### Sheets that contain sulfur and their calculated band gap and mean nearest-neighbour distance

This table gives the band gap and mean nearest-neighbour distance of 11 sheets that contain sulfur, as obtained from PBE calculations carried out in GPAW 26.7.0.

| crystal | band gap (eV) | mean nearest-neighbour distance (Å) |
|---|---|---|
| ZrWSe2S2 | 0.000 | 2.509 |
| MgAlGaS4 | 0.000 | 2.352 |
| Re3Se5S | 0.000 | 2.478 |
| Nb2MoSnS8 | 0.000 | 2.462 |
| Sn2Te2SeS | 0.000 | 2.750 |
| V2ReMoS8 | 0.000 | 2.365 |
| Bi6TeSe3S5 | 0.956 | 2.858 |
| Sc2Ge2S5 | 1.048 | 2.606 |
| Sc4SeS5 | 1.285 | 2.497 |
| GePbS2 | 1.409 | 2.522 |
| Al2GaSe2S | 2.113 | 2.405 |

Knowing the mean nearest-neighbour distance of a crystal in this set tells one little about its band gap. Re3Se5S and Sc4SeS5 have nearly the same mean nearest-neighbour distance (2.478 Å and 2.497 Å), but their band gap differs clearly: 0.000 eV for Re3Se5S and 1.285 eV for Sc4SeS5.